Debye temperature, mean nearest-neighbour distance, elastic constant C13 and formation energy for a set of crystals of space group R32

For 7 crystals of space group R32, the Debye temperature, mean nearest-neighbour distance, elastic constant C13 and formation energy given below were obtained from SevenNet-l3i5 calculations carried out in SevenNet.

```
crystal    elastic Debye temperature (K)  mean nearest-neighbour distance (Å)  C13 (GPa)  formation energy (eV/atom)
PtRu5                             318.28                                2.675        240                        0.01
VW2N3                             478.44                                2.154        223                       −0.48
NaLiTa2O6                         493.38                                2.041         89                       −2.66
VMo2N3                            586.32                                2.142        208                       −0.60
Sc3AlO6                           692.72                                1.995        110                       −3.35
ScAlO3                            760.65                                1.972        117                       −3.19
VCr2N3                            863.90                                2.028        182                       −0.77
```

PtRu5 and Sc3AlO6 mark the two ends of the formation energy range, at 0.01 eV/atom and −3.35 eV/atom respectively. Mean nearest-neighbour distance and formation energy are positively correlated in this set: crystals whose mean nearest-neighbour distance is larger mostly have a higher formation energy.

NaLiTa2O6 and VCr2N3 run counter to this tendency. With 2.041 Å, NaLiTa2O6 has a larger mean nearest-neighbour distance than VCr2N3 with 2.028 Å, but a lower formation energy: −2.66 eV/atom compared with −0.77 eV/atom. A similar mean nearest-neighbour distance does not imply a similar formation energy: NaLiTa2O6 and VCr2N3 agree closely in mean nearest-neighbour distance (2.041 Å and 2.028 Å), yet their formation energies are −2.66 eV/atom and −0.77 eV/atom. Descending the group gives VCr2N3 −0.77 eV/atom, VMo2N3 −0.60 eV/atom, VW2N3 −0.48 eV/atom, that is, a formation energy that grows with every step.